Here I report calculated work function and density of states near the Fermi level for 10 films with (100) faces. All values come from PW91 calculations carried out in VASP. Before these calculations, I relaxed the crystal structures with a different method, PBE.

```
crystal	crystal structure	film	work function (eV)	DOS within 0.2 eV of the Fermi level (states/eV per atom)
HfNbO4(100)	Pmmn	3.6 Å	3.5	0.216
FeCl2(100)	rutile	14.9 Å	5.9	1.062
Ga2SiSn(100)	–	11 Å, Si at the surface	4.4	0.490
Ti2SiC(100)	Pmn2_1	8.9 Å	3.9	0.448
Al5Bi2Sb3(100)	–	14 Å, Bi at the surface	4.0	0.442
Li5Mg6Al9(100)	–	10 Å, Mg at the surface	3.8	0.417
NiPtSi2(100)	Pmn2_1	7.0 Å	4.9	0.436
LiAl3(100)	–	10 Å, Al at the surface	4.1	0.395
Fe2Co5(100)	–	8 Å, Fe at the surface	4.3	1.268
RuWO4(100)	Cmmm	13.6 Å	5.7	0.630
```

At the upper end of the work function values lies FeCl2(100) with 5.9 eV. At the lower end lies HfNbO4(100) with 3.5 eV. In general, the density of states near the Fermi level is higher where the work function is larger, although the trend is not strict.

An exception: NiPtSi2(100) has a larger work function than Ti2SiC(100) (4.9 eV against 3.9 eV), yet its density of states near the Fermi level of 0.436 states/eV per atom is lower than the 0.448 states/eV per atom of Ti2SiC(100). RuWO4(100) and Fe2Co5(100) form a further counterexample. Here RuWO4(100) has the larger work function, 5.7 eV compared with 4.3 eV for Fe2Co5(100), whereas its density of states near the Fermi level, 0.630 states/eV per atom, is lower than the 1.268 states/eV per atom found for Fe2Co5(100). Among the crystals, 3 contain aluminium. Their mean work function is 4.0 eV, compared with 4.7 eV for the others.